# Calculated formation energy, density of states near the Fermi level and mean nearest-neighbour distance of crystals of space group Cmmm

Here we compare 7 crystals of space group Cmmm by their formation energy, density of states near the Fermi level and mean nearest-neighbour distance. The values are not measured but calculated, with PW91 in VASP. The mean atomic mass is not a result of the calculations. It follows directly from the chemical formula.

```
crystal    formation energy (eV/atom)  mean atomic mass (u)  DOS within 0.2 eV of the Fermi level (states/eV per atom)  mean nearest-neighbour distance (Å)
Ti3TaW4                       −0.0020                   132                                                        1.2                               2.7323
TaNb3W4                       −0.0309                   149                                                        0.7                               2.7588
W5Mo                           0.0019                   169                                                        0.5                               2.7563
ZrHfTi2N4                     −1.7434                    53                                                        0.4                               2.2057
NbW5                          −0.0357                   169                                                        0.4                               2.7562
TaW5                          −0.0414                   183                                                        0.4                               2.7562
TiAl6W                        −0.3044                    49                                                        0.2                               2.6972
```

As a rule, though not always, the crystals whose density of states near the Fermi level is higher are also those whose formation energy is higher. An exception is Ti3TaW4: its density of states near the Fermi level is higher than that of W5Mo (1.2 states/eV per atom against 0.5 states/eV per atom), yet its formation energy is lower (−0.0020 eV/atom against 0.0019 eV/atom).